The table below lists the change in volume per atom and maximum gap near the Fermi level of 9 point defects in crystals that contain cadmium, all calculated with r2SCAN+rVV10 in the unnamed plane-wave code.

```
crystal,crystal structure,defect,change in volume (%),max. gap near the Fermi level (eV)
MgCdSe2,P3m1,"I-doped, cell of 36 atoms",2.719,1.89
CdSiP2,I-42d,"Se-doped, cell of 32 atoms",2.279,0.62
BaCd2P2,P-3m1,"Sn-doped, cell of 30 atoms",2.167,0.64
CdS,zinc blende,"Ca-doped, cell of 32 atoms",1.286,1.66
GaCd2AgTe4,I-42m,"In-doped, cell of 32 atoms",1.267,0.92
CdAg2SnSeS3,Cm,8.33% Cl,0.846,0.31
Mg3Zn2CdO6,P31m,"Ga-doped, cell of 36 atoms",0.515,1.74
CdSe,wurtzite,"Ga-doped, cell of 36 atoms",-0.207,0.97
Cd4Te3S,Pmm2,"Sb-doped, cell of 32 atoms",-0.239,0.77
```

No obvious pattern links the maximum gap near the Fermi level of these crystals to their change in volume per atom. Maximum gap near the Fermi level runs from 0.31 eV for CdAg2SnSeS3 with 8.33% Cl up to 1.89 eV for I-doped MgCdSe2.